## The mean nearest-neighbour distance, formation energy, density of states near the Fermi level and density of crystals of space group P4/mmm that contain sulfur

In this section we turn to 12 crystals of space group P4/mmm that contain sulfur, whose mean nearest-neighbour distance, formation energy, density of states near the Fermi level and density were calculated with PBEsol using VASP and are set out in the table below.

```
crystal    mean nearest-neighbour distance (Å)  formation energy (eV/atom)  DOS within 0.2 eV of the Fermi level (states/eV per atom)  density (g/cm³)
LaTiSO2                                   2.22                     −2.6341                                                       0.37             5.64
NaLaTi2S6                                 2.52                     −1.4151                                                       0.21             3.62
Sr2CeWS6                                  2.63                     −1.2420                                                       0.47             4.71
Mg2CdSnS4                                 2.64                     −0.9224                                                       0.08             4.26
RbLaSn2S6                                 2.69                     −0.9033                                                       0.17             4.42
KLaSn2S6                                  2.68                     −0.8887                                                       0.18             4.12
BaCr2Sb2S                                 2.65                     −0.4842                                                       0.45             6.12
CsCu4S3                                   2.45                     −0.4633                                                       0.48             5.55
LuPb2AsS6                                 2.58                     −0.3731                                                       0.68             5.96
CdSnTeS                                   2.85                     −0.2799                                                       0.18             6.33
ReWS6                                     2.31                      0.1510                                                       0.78             4.74
WTeS6                                     2.36                      0.4415                                                       0.70             3.65
```

The highest density of states near the Fermi level in the table belongs to ReWS6 and the lowest to Mg2CdSnS4, the two values being 0.78 states/eV per atom and 0.08 states/eV per atom. The mean nearest-neighbour distance and the density of states near the Fermi level tend to run in opposite directions: where the mean nearest-neighbour distance is larger, the density of states near the Fermi level is mostly lower. The tendency does not hold everywhere. Compared with LaTiSO2, LuPb2AsS6 has the larger mean nearest-neighbour distance (2.58 Å against 2.22 Å) but a density of states near the Fermi level that is higher, 0.68 states/eV per atom against 0.37 states/eV per atom. Sr2CeWS6, with a mean nearest-neighbour distance of 2.63 Å, and Mg2CdSnS4, with 2.64 Å, are hardly to be told apart by this measure, but their densities of states near the Fermi level, 0.47 states/eV per atom and 0.08 states/eV per atom, are clearly different.